We ran PBEsol calculations in SIESTA for 9 point defects in crystals that contain selenium. The table shows the resulting maximum gap near the Fermi level and maximum atomic spin moment. All calculations start from structures relaxed with r2SCAN.

```json
[
  {"crystal": "Zn4SeS3", "crystal structure": "P-43m", "defect": "In-doped, cell of 32 atoms", "max. gap near the Fermi level (eV)": 1.311, "max. spin moment of an atom (μB)": 0.30},
  {"crystal": "Rb2TeSe4", "crystal structure": "C2/m", "defect": "16.7% Nb", "max. gap near the Fermi level (eV)": 0.296, "max. spin moment of an atom (μB)": 1.07},
  {"crystal": "Na3AsSe3", "crystal structure": "R3c", "defect": "Ge-doped, cell of 28 atoms", "max. gap near the Fermi level (eV)": 0.871, "max. spin moment of an atom (μB)": 0.35},
  {"crystal": "CdSe", "crystal structure": "wurtzite", "defect": "Mn-doped, cell of 36 atoms", "max. gap near the Fermi level (eV)": 0.526, "max. spin moment of an atom (μB)": 4.43},
  {"crystal": "MgHgTeSe", "crystal structure": "R3m", "defect": "Mg-on-Te antisite, cell of 28 atoms", "max. gap near the Fermi level (eV)": 1.035, "max. spin moment of an atom (μB)": 0.00},
  {"crystal": "NaCrSe2", "crystal structure": "R-3m", "defect": "14.3% Mg", "max. gap near the Fermi level (eV)": 0.779, "max. spin moment of an atom (μB)": 2.99},
  {"crystal": "LaGaSe2O", "crystal structure": "Pca2_1", "defect": "Ge-doped, cell of 40 atoms", "max. gap near the Fermi level (eV)": 1.011, "max. spin moment of an atom (μB)": 0.21},
  {"crystal": "Cr2CdSe4", "crystal structure": "spinel", "defect": "Cd vacancy, cell of 27 atoms", "max. gap near the Fermi level (eV)": 0.326, "max. spin moment of an atom (μB)": 2.99},
  {"crystal": "Sr3Te2Se", "crystal structure": "P-6m2", "defect": "Se vacancy, cell of 23 atoms", "max. gap near the Fermi level (eV)": 1.415, "max. spin moment of an atom (μB)": 0.00}
]
```

Of all entries, the Se vacancy in Sr3Te2Se has the largest maximum gap near the Fermi level, 1.415 eV. Rb2TeSe4 with 16.7% Nb has the smallest one, 0.296 eV. On the whole, the maximum atomic spin moment is smaller in crystals whose maximum gap near the Fermi level is larger. An example against the trend: Mn-doped CdSe has a maximum gap near the Fermi level of 0.526 eV, Rb2TeSe4 with 16.7% Nb one of 0.296 eV. The maximum atomic spin moment of Mn-doped CdSe is 4.43 μB, which is larger than 1.07 μB for Rb2TeSe4 with 16.7% Nb.